Distance to the site's neighbours and change in volume per atom across a set of point defects in crystals that contain nitrogen

Calculations with PET-OMat-S in UPET provide the distance to the site's neighbours and change in volume per atom of the 19 point defects in crystals that contain nitrogen gathered in the table below.

\begin{tabular}{lrrrr}
\hline
crystal & crystal structure & defect & mean distance to neighbours (Å) & change in volume (\%) \\
\hline
Si2SnN4 & P2\_1/m & B-doped, cell of 28 atoms & 1.64 & -2.3 \\
Sc4InN5 & I4/m & Mn-doped, cell of 30 atoms & 2.17 & -1.8 \\
YN & rock salt & 6.25\% Zr & 2.33 & -1.5 \\
Sc3InN4 & I4/mmm & Ti-doped, cell of 32 atoms & 2.17 & -1.3 \\
InN & wurtzite & 4.17\% Mn & 2.00 & -1.0 \\
YScAlN3 & P3m1 & Cd-doped, cell of 24 atoms & 2.42 & -0.9 \\
HfN & rock salt & Mn-doped, cell of 32 atoms & 2.28 & -0.4 \\
YScInN3 & Imm2 & Sn-doped, cell of 30 atoms & 2.32 & -0.1 \\
Zr2HfN3 & P-3m1 & O-doped, cell of 24 atoms & 2.36 & 0.2 \\
ScInN2 & P4/mmm & Cd-doped, cell of 32 atoms & 2.37 & 0.4 \\
WMoN2 & P-3m1 & Nb-doped, cell of 36 atoms & 2.21 & 0.4 \\
ZrHfN2 & C2/m & 12.5\% C & 2.27 & 1.0 \\
Ga6PN5 & Cm & 20\% C & 1.98 & 1.1 \\
La3Si2N3O4 & Immm & 12.5\% F & 2.68 & 1.7 \\
MoN & P6\_3mc & 4.17\% S & 2.33 & 1.9 \\
Mg2AsN3 & Cmc2\_1 & P-doped, cell of 48 atoms & 2.17 & 2.7 \\
HfSiN2O & P2\_1 & Ga-doped, cell of 30 atoms & 1.90 & 2.9 \\
ZnGaNO & Pca2\_1 & P-doped, cell of 32 atoms & 2.25 & 4.0 \\
HfTiN2 & P4/mmm & 25\% As & 2.54 & 31.8 \\
\hline
\end{tabular}

In this table the change in volume per atom does not follow the distance to the site's neighbours in any evident manner.